The change in volume per atom and distance to the site's neighbours in this table rest on calculations with r2SCAN in GPAW and cover 12 point defects in crystals that contain selenium.

| crystal | crystal structure | defect | change in volume (%) | mean distance to neighbours (Å) |
|---|---|---|---|---|
| Zn4Hg2TeSe5 | P3m1 | 25% Tl | 1.53 | 2.902 |
| Cd2TeSe | Pmn2_1 | 25% Bi | 0.42 | 2.843 |
| In2TeSe | R-3m | 25% P | −2.75 | 2.828 |
| MgZnSe2 | P3m1 | 16.7% Sb | 3.10 | 2.761 |
| Cd6Se5S | Cm | 20% Cl | 2.60 | 2.760 |
| Hg4Te3Se | P-43m | 16.7% Sb | −0.71 | 2.735 |
| ZrHf3Se8 | P-4m2 | 12.5% Cl | −2.69 | 2.728 |
| Sn4Se3S5 | R3m | 12.5% Sb | 0.31 | 2.696 |
| KMo3Se3 | P6_3/m | Cl-doped, cell of 28 atoms | −0.27 | 2.671 |
| KNaLi2Se2 | P4mm | 25% P, +1% biaxial strain in the (001) plane | 0.52 | 2.661 |
| Cd4Se3S | P-43m | In-doped, cell of 32 atoms | 1.11 | 2.621 |
| ZnAlAsSe | R3m | Sb-doped, cell of 28 atoms | 1.61 | 2.573 |

In these crystals, the change in volume per atom does not follow the distance to the site's neighbours in any clear way. The mean distance to the site's neighbours is 2.827 Å for the 4 crystals that contain tellurium and 2.684 Å for all other entries. The distance to the site's neighbours ranges from 2.573 Å for Sb-doped ZnAlAsSe to 2.902 Å for Zn4Hg2TeSe5 with 25% Tl.